The table lists the distance to the site's neighbours and change in volume per atom of 13 titanium-doped crystals, calculated with rVV10 in the unnamed plane-wave code.

\begin{tabular}{lrrrr}
\hline
crystal & crystal structure & defect & mean distance to neighbours (Å) & change in volume (\%) \\
\hline
InSe & P6\_3/mmc & Ti-doped, cell of 32 atoms & 2.7153 & -3.0 \\
InBi3Se6 & Cm & Ti-doped, cell of 30 atoms & 2.6955 & -2.0 \\
ZrSnS4 & P-3m1 & Ti-doped, cell of 24 atoms & 2.4924 & -1.8 \\
GeBi2Te4 & R-3m & Ti-doped, cell of 28 atoms & 2.9169 & -1.5 \\
NbS3 & P-1 & Ti-doped, cell of 32 atoms & 2.5673 & -1.5 \\
Zr2HfTe2Se2S2 & C2 & Ti-doped, cell of 27 atoms & 2.6514 & -1.5 \\
GeBi2Sb2Se7 & P3m1 & Ti-doped, cell of 36 atoms & 2.6913 & -1.3 \\
Hf2TaSnS8 & P3m1 & Ti-doped, cell of 48 atoms & 2.4812 & -0.9 \\
GeBiSb3Se7 & P3m1 & Ti-doped, cell of 48 atoms & 2.6953 & -0.8 \\
Sb2TeSe2 & R3m & Ti-doped, cell of 35 atoms & 2.7759 & -0.6 \\
ScVBr6 & P-31m & Ti-doped, cell of 48 atoms & 2.5577 & -0.6 \\
GeSb4Te6S & P-3m1 & Ti-doped, cell of 48 atoms & 2.9020 & -0.5 \\
Ga2GeSb2Te7 & P3m1 & Ti-doped, cell of 48 atoms & 2.8399 & 0.4 \\
\hline
\end{tabular}

The largest distance to the site's neighbours belongs to Ti-doped GeBi2Te4, at 2.9169 Å, while Ti-doped Hf2TaSnS8 has the smallest, at 2.4812 Å. Comparing the distance to the site's neighbours with the change in volume per atom across the table reveals no clear pattern. On average, the distance to the site's neighbours is 2.8172 Å for the 5 crystals that contain tellurium and 2.6120 Å for the rest.